The table below lists the band gap and electron affinity of 8 films that contain phosphorus, all of which were calculated with HSE06 in VASP. Before these calculations, the crystal structures had been relaxed with PBEsol.

```
crystal,crystal structure,film,band gap (eV),electron affinity (eV)
AgBiPI(11-20),R3m,8.1 Å,1.2,4.115
AlGaInP3(11-20),P3m1,4.0 Å,2.7,3.406
AlInP2(11-20),P3m1,8.0 Å,2.5,3.559
Ga2InSb2P(010),Imm2,4.3 Å,0.9,3.943
Al3As2P(100),I-4m2,5.9 Å,0.9,4.972
AlP(11-20),wurtzite,7.7 Å,2.6,3.751
In2AsP(11-20),R3m,10.6 Å,1.5,3.862
Al2In2PN3(010),Cm,7.0 Å,2.1,3.963
```

Within the table, Al3As2P(100) has the largest electron affinity, at 4.972 eV, while AlGaInP3(11-20) has the smallest, at 3.406 eV. Crystals with a larger band gap tend to have a smaller electron affinity, although the trend is not strict. One pair that departs from this trend is AgBiPI(11-20) and Ga2InSb2P(010). Although the band gap of AgBiPI(11-20) is larger (1.2 eV compared with 0.9 eV), its electron affinity of 4.115 eV is larger than the 3.943 eV found for Ga2InSb2P(010). If only the 5 crystals that contain indium are considered, the average electron affinity is 3.747 eV, whereas the other crystals give an average of 4.279 eV.